# Debye temperature, mean nearest-neighbour distance and elastic constant C11 for a set of crystals that contain tellurium

Using the unnamed code with PBE, I obtained Debye temperature, mean nearest-neighbour distance and elastic constant C11 for 15 crystals that contain tellurium. These are listed in the table.

| crystal | structure | elastic Debye temperature (K) | mean nearest-neighbour distance (Å) | C11 (GPa) |
|---|---|---|---|---|
| MoTeO6 | P4mm | 637.05 | 1.86 | 321 |
| WTeO6 | P4mm | 590.57 | 1.87 | 347 |
| RuTe2 | Pa-3 | 345.57 | 2.68 | 245 |
| ZrTeO | P2_13 | 292.68 | 2.40 | 145 |
| Zn2Cd4TeS5 | P3m1 | 231.49 | 2.49 | 83 |
| MnSn3Te4 | Pm-3m | 217.07 | 3.14 | 114 |
| MnTe2 | Pa-3 | 214.12 | 2.75 | 90 |
| PtTe2 | Pa-3 | 198.78 | 2.75 | 132 |
| B2Te5 | I4/m | 194.96 | 2.40 | 43 |
| MgPb2Te2Se | P-3m1 | 192.54 | 3.06 | 72 |
| ZnCdTe2 | R3m | 181.94 | 2.73 | 63 |
| ZnCd3Te2Se2 | P3m1 | 168.76 | 2.68 | 56 |
| ZnHgTeS | P-4m2 | 166.04 | 2.56 | 77 |
| AgInTe2 | I-42d | 157.21 | 2.82 | 48 |
| CdTe | wurtzite | 155.19 | 2.87 | 53 |

I find the highest Debye temperature for MoTeO6 (637.05 K) and the lowest for CdTe (155.19 K). On the whole, a higher Debye temperature goes with a higher elastic constant C11 in this table. This does not hold for B2Te5 and ZnHgTeS. Although B2Te5 has the higher Debye temperature (194.96 K against 166.04 K), its elastic constant C11 of 43 GPa is lower than that of ZnHgTeS, 77 GPa. For the 3 crystals that contain oxygen, the Debye temperature averages 506.77 K. For all other crystals in the table it averages 201.97 K.